For 9 crystals that contain fluorine, the formation energy, Young's modulus and elastic constant C11 were calculated with WC using SIESTA 5.4.2 and are given below.

```
crystal,formation energy (eV/atom),Young's modulus (GPa),C11 (GPa)
LaH2F (P6/mmm),-1.7133,50.35,105
CaCdPF (P4/nmm),-1.9107,78.81,136
MgAuF3 (cubic perovskite),-2.1870,96.30,156
LuTeF (R-3m),-2.4865,62.16,107
BaPbF6 (R-3m),-2.7659,56.33,85
CaPbF4 (R-3m),-3.3696,74.77,115
CsHfTlF6 (P3m1),-3.4125,26.65,46
HfVF6 (Fm-3m),-3.5053,78.39,233
CsKHfF6 (P3m1),-3.6930,28.05,47
```

In most cases, the Young's modulus is higher where the elastic constant C11 is higher. An exception is formed by LaH2F and BaPbF6: LaH2F has the higher elastic constant C11 (105 GPa against 85 GPa), yet its Young's modulus is lower (50.35 GPa against 56.33 GPa).

With 96.30 GPa, the Young's modulus of MgAuF3 is the highest in the table. That of CsHfTlF6, 26.65 GPa, is the lowest. For the 3 crystals that contain hafnium, the mean Young's modulus amounts to 44.36 GPa. For all others it is 69.79 GPa.